### Lattice parameter a and formation energy computed for crystals of space group R3c that contain oxygen

Listed below are the lattice parameter a and formation energy of 6 crystals of space group R3c that contain oxygen, as calculated using MACE-MPA-0+D3(BJ) and the MACE code.

| crystal | a (Å) | formation energy (eV/atom) |
|---|---|---|
| HfZnO3 | 5.328 | -2.84 |
| MgTiO3 | 5.086 | -3.16 |
| TiZnO3 | 5.120 | -2.55 |
| ZrZnO3 | 5.363 | -2.70 |
| YScO3 | 5.567 | -3.76 |
| NaNbO3 | 5.530 | -2.62 |

We find no systematic dependence of the lattice parameter a on the formation energy among these crystals. The highest formation energy in the table is that of TiZnO3, at -2.55 eV/atom, whereas YScO3, at -3.76 eV/atom, has the lowest.

The formation energy decreases with each step down the group, as seen in the series TiZnO3 -2.55 eV/atom, ZrZnO3 -2.70 eV/atom, HfZnO3 -2.84 eV/atom. For the 3 crystals that contain zinc, the mean formation energy amounts to -2.70 eV/atom. The remaining crystals average -3.18 eV/atom.